# Crystals of space group P3m1 that contain nitrogen and their formation energy and lattice parameter a

This table covers 12 crystals of space group P3m1 that contain nitrogen. For each, it gives the formation energy and lattice parameter a. We calculated them with PET-MAD-S 1.6 in UPET.

| crystal | formation energy (eV/atom) | a (Å) |
|---|---|---|
| Al4Ga2As5N | −0.44 | 3.89 |
| ScGaIn2N4 | −0.65 | 3.45 |
| Y3Sc2AlN6 | −1.86 | 3.28 |
| AlGa5In2N8 | −0.59 | 3.26 |
| YAl5N6 | −1.52 | 3.20 |
| ScGa2BN4 | −0.76 | 3.15 |
| Al5Ga3N8 | −1.28 | 3.13 |
| AlGa2SbN2 | −0.59 | 3.13 |
| HfTiNbN3 | −1.69 | 3.12 |
| TaMoCN | −0.49 | 3.02 |
| Nb5MoC3N3 | −0.82 | 3.02 |
| TaW3CN3 | −0.41 | 2.90 |

In this set, the formation energy does not follow the lattice parameter a in any clear way. Among these crystals, 3 contain carbon. Their mean formation energy is −0.57 eV/atom. For the rest it is −1.04 eV/atom.